Table of shear modulus, minimum optical phonon frequency, bulk modulus and maximum zone-centre phonon frequency without LO shift: crystals of four elements

The following 18 crystals of four elements were calculated with PET-OMat-S in UPET 0.3.1, and the table reports their shear modulus, minimum optical phonon frequency, bulk modulus and maximum zone-centre phonon frequency without LO shift.

| crystal | shear modulus (GPa) | min. optical phonon at Γ (cm⁻¹) | bulk modulus (GPa) | max. phonon at Γ, no LO shift (cm⁻¹) |
|---|---|---|---|---|
| Ta2MnSnO8 (C2/m) | 34 | 84.45 | 56.6 | 899 |
| HfCo2WO8 (Amm2) | 26 | 69.71 | 50.1 | 892 |
| NbAl2Mo3N6 (P3m1) | 166 | 91.83 | 292.8 | 739 |
| FeCo2NiB4 (Amm2) | 136 | 170.98 | 279.4 | 714 |
| NaLaVO4 (I4mm) | 54 | 79.97 | 121.9 | 685 |
| Hf6TaC4N3 (R3m) | 163 | 60.12 | 249.8 | 682 |
| Al5Ga3As5N3 (Cm) | 40 | 56.18 | 75.5 | 663 |
| Ta3Ga2Mo3C4 (P3m1) | 119 | 50.37 | 211.2 | 641 |
| HfNbCN (I4_1md) | 155 | 127.82 | 257.2 | 609 |
| YZr2InN4 (Cmmm) | 103 | 102.74 | 190.4 | 549 |
| ScZr2InN4 (Cmmm) | 111 | 125.41 | 202.0 | 516 |
| MgZn2CdS4 (P3m1) | 23 | 39.21 | 59.7 | 368 |
| Zr2Ti2CoPt (C2/m) | 65 | 56.32 | 141.7 | 337 |
| Zr3TiAl3Si (Pm) | 44 | 71.31 | 108.2 | 331 |
| AlInAuAs3 (Cm) | 8 | 39.88 | 58.7 | 317 |
| Fe9NiPdPt (Pm) | 43 | 47.52 | 141.9 | 280 |
| ScZnAsSe (R3m) | 12 | 38.56 | 50.8 | 260 |
| SrCaCu2Sb2 (P-3m1) | 33 | 45.04 | 49.3 | 185 |

Among the crystals listed, FeCo2NiB4 has the highest minimum optical phonon frequency, at 170.98 cm⁻¹, while ScZnAsSe has the lowest, at 38.56 cm⁻¹. In general, the minimum optical phonon frequency rises with the shear modulus, though not in every case. The trend does not hold for Ta3Ga2Mo3C4 and Ta2MnSnO8. Although the shear modulus of Ta3Ga2Mo3C4 is higher (119 GPa compared with 34 GPa), its minimum optical phonon frequency of 50.37 cm⁻¹ is lower than the 84.45 cm⁻¹ of Ta2MnSnO8.